The following table gives calculated densities of states near the Fermi level for 17 crystals that contain sulfur. The calculations used r2SCAN+rVV10 and were carried out with VASP. The geometries used here were obtained from an earlier relaxation with PBE+D3(BJ). The column of mean atomic mass is computed from composition, not from the calculations.

| crystal | structure | DOS within 0.2 eV of the Fermi level (states/eV per atom) | mean atomic mass (u) |
|---|---|---|---|
| Mo4S3 | R-3m | 0.66 | 68.6 |
| NbReS4 | P-6m2 | 0.55 | 67.9 |
| NbReSe2S2 | P3m1 | 0.74 | 83.5 |
| W2SnS6 | P3m1 | 0.04 | 75.4 |
| NbMoS4 | Pm | 0.44 | 52.8 |
| ZrHfNbS6 | P3m1 | 0.28 | 61.7 |
| VWS4 | P-6m2 | 0.14 | 60.5 |
| FeS | P4/nmm | 0.48 | 44.0 |
| HfWTe2S2 | P-6m2 | 0.46 | 113.6 |
| Hf2VS6 | C2/m | 0.27 | 66.7 |
| ReSnS4 | P-6m2 | 0.34 | 72.2 |
| WMoS2O2 | P-6m2 | 0.11 | 62.7 |
| HfMoTeS3 | P3m1 | 0.53 | 83.0 |
| NbMoS4 | P-6m2 | 0.41 | 52.8 |
| GaAuSeS | Pmm2 | 0.10 | 94.4 |
| Ta2TeSe2S | P3m1 | 0.77 | 113.3 |
| Hf2TaSe3S3 | P3m1 | 0.28 | 96.8 |

Values of the density of states near the Fermi level lie between 0.04 states/eV per atom, for W2SnS6, and 0.77 states/eV per atom, for Ta2TeSe2S. Within the present data, the mean atomic mass gives little indication of the density of states near the Fermi level. HfWTe2S2 and Ta2TeSe2S have nearly the same mean atomic mass (113.6 u and 113.3 u) but clearly different values of the density of states near the Fermi level (0.46 states/eV per atom and 0.77 states/eV per atom). Of the crystals listed, 4 contain tungsten. Their mean density of states near the Fermi level is 0.19 states/eV per atom, against 0.45 states/eV per atom for the remainder.